**On the longitudinal speed of sound and band gap of crystals of four elements**

Listed below are the longitudinal speed of sound and band gap of 10 crystals of four elements, each of them calculated at the WC level with SIESTA.

```
crystal             longitudinal speed of sound (km/s)  band gap (eV)
GaInHgTe4 (I-4)                                   2.85          0.321
Cs2InAgBr6 (Fm-3m)                                3.02          0.000
Cs2AgAsBr6 (Fm-3m)                                3.12          0.585
ZnCdSn2Sb4 (I-4)                                  3.53          0.000
NaLiCu2Se2 (P4mm)                                 3.71          0.375
SnPbSeS (R3m)                                     3.86          0.388
Li2LuYF8 (I-4)                                    4.93          7.565
BaTi2SnO6 (Amm2)                                  5.48          1.179
Ba2ZrPbO6 (P4/mmm)                                5.86          1.071
TaNbAl2O8 (Cm)                                    7.39          3.544
```

On the whole, crystals with a larger band gap also tend to have a higher longitudinal speed of sound, although the tendency is not without exceptions. The comparison between Cs2AgAsBr6 and NaLiCu2Se2 does not fit this picture. The band gap of Cs2AgAsBr6 is 0.585 eV, larger than the 0.375 eV of NaLiCu2Se2, but the longitudinal speed of sound of Cs2AgAsBr6 is lower, at 3.12 km/s compared with 3.71 km/s.

Of all the crystals listed, TaNbAl2O8 shows the highest longitudinal speed of sound (7.39 km/s), while the lowest longitudinal speed of sound belongs to GaInHgTe4 (2.85 km/s). For the 3 crystals that contain oxygen, the longitudinal speed of sound averages 6.24 km/s, whereas for the remaining crystals it averages 3.57 km/s.